### Calculated mean nearest-neighbour distance, density and formation energy of crystals that contain aluminium

For 15 crystals that contain aluminium, the table gives the mean nearest-neighbour distance, density and formation energy. These are calculated values, obtained with PBE in VASP. Only the mean atomic mass is not a calculated result. It is obtained from the chemical formula.

```
crystal             mean nearest-neighbour distance (Å)  mean atomic mass (u)  density (g/cm³)  formation energy (eV/atom)
Y2ScAlO6 (Cm)                                     1.981                 34.57             4.06                       -3.29
SrZrAl2O6 (P4/mmm)                                1.997                 32.88             5.30                       -2.93
Al2CS (P3m1)                                      2.044                 24.51             2.59                       -0.48
Al5GaAs5P (Pm)                                    2.450                 50.85             3.66                       -0.48
Al6Ga2P7N (Cm)                                    2.236                 33.26             2.86                       -0.57
AlGaInSb3 (Pmn2_1)                                2.723                 96.13             4.96                       -0.13
ScAlInN3 (C2/c)                                   2.148                 38.13             5.70                       -0.80
Y2Al5BN8 (P3m1)                                   1.882                 27.22             3.83                       -1.07
Al2In (I4/mmm)                                    2.913                 56.26             4.63                        0.13
Al4BiSb2As (I-42m)                                2.598                 79.42             4.53                       -0.16
TiAl2Co2W (Pm)                                    2.484                 67.26             8.31                       -0.29
AlIn (Fd-3m)                                      3.161                 70.90             5.27                        0.19
Al3InO6 (R-3)                                     1.914                 29.18             4.93                       -2.58
AlGa5SbN5 (Cm)                                    2.001                 47.28             5.42                       -0.27
Mg10AlIn3 (Cm)                                    2.943                 43.89             3.18                       -0.06
```

Of all the crystals listed, AlIn has the highest formation energy (0.19 eV/atom) and Y2ScAlO6 the lowest (-3.29 eV/atom). As a rule, the mean nearest-neighbour distance is larger where the formation energy is higher, with some exceptions. Compare AlGa5SbN5 and Al6Ga2P7N. The formation energy is higher for AlGa5SbN5 (-0.27 eV/atom against -0.57 eV/atom), but the mean nearest-neighbour distance of AlGa5SbN5 is smaller (2.001 Å against 2.236 Å), contrary to the trend. Y2Al5BN8 and Y2ScAlO6 also go against the tendency. The formation energy of Y2Al5BN8 is higher (-1.07 eV/atom against -3.29 eV/atom), but its mean nearest-neighbour distance (1.882 Å) is smaller than that of Y2ScAlO6 (1.981 Å). Averaged over the 3 crystals that contain oxygen, the formation energy is -2.93 eV/atom. For the rest of the table it is -0.33 eV/atom.